**The minimum direct gap and density of crystals of three elements**

Here we compare 15 crystals of three elements. For each, the table gives the minimum direct gap and density. These were calculated with PBE, using Quantum ESPRESSO.

| crystal | minimum direct gap (eV) | density (g/cm³) |
|---|---|---|
| Cs2NiF6 (Fm-3m) | 1.8 | 3.9 |
| Ba2BrN (R-3m) | 1.1 | 5.1 |
| Zn4CdO5 (R3m) | 0.2 | 5.7 |
| LiAlO2 (I4_1/amd) | 6.0 | 3.4 |
| AgBF4 (Cmcm) | 3.2 | 3.7 |
| Al2GaP3 (P3m1) | 2.0 | 2.9 |
| MgSb2O6 (P4_2/mnm) | 1.0 | 5.7 |
| LuAl3O6 (R-3) | 4.8 | 6.0 |
| Cr2SiO4 (Fddd) | 1.7 | 4.1 |
| AlGaO3 (R-3c) | 2.9 | 5.0 |
| GeSiC2 (P3m1) | 3.1 | 4.6 |
| PbZrO3 (cubic perovskite) | 2.5 | 7.9 |
| ScGaN2 (P-4m2) | 2.7 | 4.5 |
| LiInSe2 (R-3m) | 1.0 | 5.3 |
| CsNbO3 (R3m) | 3.7 | 5.7 |

The density does not follow the minimum direct gap in any clear way. Neither rises nor falls with the other. The minimum direct gap is largest for LiAlO2 (6.0 eV). It is smallest for Zn4CdO5 (0.2 eV).